A survey of band gap and energy above the bulk in sheets that contain selenium

This table gathers the band gap and energy above the bulk of 11 sheets that contain selenium, all computed at the rVV10 level with the unnamed plane-wave code.

| crystal | form | band gap (eV) | energy above the bulk (J/m²) |
|---|---|---|---|
| PbSeO3 | single layer | 3.518 | 0.781 |
| Mo2SeS3 | single layer | 1.552 | 0.454 |
| WMoSe4 | single layer | 1.419 | 0.456 |
| GeSnSeS | single layer | 1.296 | 0.464 |
| GeSe | 4 layers | 0.958 | 0.488 |
| Sb2Se3 | single layer | 0.755 | 0.495 |
| Cd2AsPSe6 | 4 layers | 0.744 | 0.373 |
| InSe | 3 layers | 0.520 | 0.317 |
| PtMoSeS3 | single layer | 0.325 | 0.412 |
| Ga2TeSe | 3 layers | 0.311 | 0.354 |
| VCrP2Se8 | single layer | 0.000 | 0.360 |

- Broadly speaking, energy above the bulk and band gap increase together in this table.
- The trend fails for Sb2Se3 against Mo2SeS3: Sb2Se3 leads in energy above the bulk (0.495 J/m² against 0.454 J/m²), but its band gap is smaller (0.755 eV against 1.552 eV).
- The comparison of GeSe with WMoSe4 yields a further exception. Here GeSe shows the higher energy above the bulk, 0.488 J/m² against 0.456 J/m² for WMoSe4, and still its band gap is smaller, namely 0.958 eV rather than 1.419 eV.
- The highest energy above the bulk in the table belongs to PbSeO3 (0.781 J/m²), the lowest to InSe (0.317 J/m²).